# Change in volume per atom, distance to the site's neighbours and maximum gap near the Fermi level across a set of point defects in crystals that contain mercury

The table summarizes PBE results from the unnamed code for the change in volume per atom, distance to the site's neighbours and maximum gap near the Fermi level of 10 point defects in crystals that contain mercury.

```
crystal         crystal structure                      defect  change in volume (%)  mean distance to neighbours (Å)  max. gap near the Fermi level (eV)
CdHgS2                        R3m  Ga-doped, cell of 28 atoms                 −0.69                           2.3458                               0.202
Zn3Cd8HgSe10S2                 P1  As-doped, cell of 24 atoms                 −0.25                           2.5395                               0.417
Hg2SnSe4                      I-4                      10% Li                 −1.56                           2.6188                               0.399
Al2HgS4                     P-42m                    12.5% Cl                  7.33                           2.6972                               0.664
CdHg2Te3                       C2                    8.33% Cl                 −3.28                           2.7330                               0.435
GaInHgTe4                     I-4  Ge-doped, cell of 35 atoms                 −0.68                           2.7535                               0.362
ZnHg2Te3                       C2  Li-doped, cell of 24 atoms                 −3.97                           2.7698                               0.576
Hg3S2Cl2                    I2_13                    12.5% Se                  0.80                           2.7973                               0.634
HgS                        P3_221   I-doped, cell of 24 atoms                  2.86                           2.8823                               0.979
Ca2CdHgS4                    P3m1  Cl-doped, cell of 32 atoms                  1.91                           2.9144                               0.611
```

Looking down the table, the crystals with a larger maximum gap near the Fermi level mostly show a larger distance to the site's neighbours as well. Not every crystal follows this pattern. Compare Al2HgS4 with 12.5% Cl and Li-doped ZnHg2Te3, whose maximum gap near the Fermi level values are 0.664 eV and 0.576 eV, respectively. Although the maximum gap near the Fermi level of Al2HgS4 with 12.5% Cl is larger, its distance to the site's neighbours (2.6972 Å) is smaller than that of Li-doped ZnHg2Te3 (2.7698 Å). A similar case is As-doped Zn3Cd8HgSe10S2 compared with Ge-doped GaInHgTe4. Although the maximum gap near the Fermi level of As-doped Zn3Cd8HgSe10S2 is larger (0.417 eV versus 0.362 eV), its distance to the site's neighbours is smaller, at 2.5395 Å compared with 2.7535 Å. The 4 crystals that contain cadmium have a mean maximum gap near the Fermi level of 0.416 eV, compared with 0.602 eV for the rest. At one end of the range sits I-doped HgS, with a maximum gap near the Fermi level of 0.979 eV. At the other end is Ga-doped CdHgS2, with 0.202 eV.